We calculate the volume per atom and density of 10 crystals of space group R3m. We use r2SCAN+rVV10 and run the calculations in VASP. The table below shows the results. No calculation gives the mean atomic mass. We take it from the formula.

\begin{tabular}{lrrr}
\hline
crystal & mean atomic mass (u) & volume per atom (Å³) & density (g/cm³) \\
\hline
GeSnC2 & 53.84 & 13.79 & 6.48 \\
Sn2C3 & 54.69 & 14.15 & 6.42 \\
SiSn2C & 69.38 & 19.88 & 5.80 \\
NbGaC2 & 46.66 & 13.40 & 5.78 \\
InGe2SbSe5 & 86.30 & 25.13 & 5.70 \\
GaSbAs2 & 85.33 & 28.79 & 4.92 \\
MgCdTe2 & 97.98 & 34.03 & 4.78 \\
ScGe2BiS5 & 62.17 & 22.76 & 4.54 \\
ZrSi4Ge2C3 & 38.49 & 14.10 & 4.53 \\
YScN2 & 40.47 & 16.30 & 4.12 \\
\hline
\end{tabular}

Crystals with a higher mean atomic mass mostly have a larger volume per atom as well. An exception is GeSnC2 against YScN2. Its mean atomic mass is higher (53.84 u against 40.47 u), yet its volume per atom is smaller (13.79 Å³ against 16.30 Å³). The 5 crystals that contain carbon have a mean volume per atom of 15.06 Å³. The others have a mean of 25.40 Å³. At the top of the volume per atom scale stands MgCdTe2, with 34.03 Å³. At the bottom stands NbGaC2, with 13.40 Å³.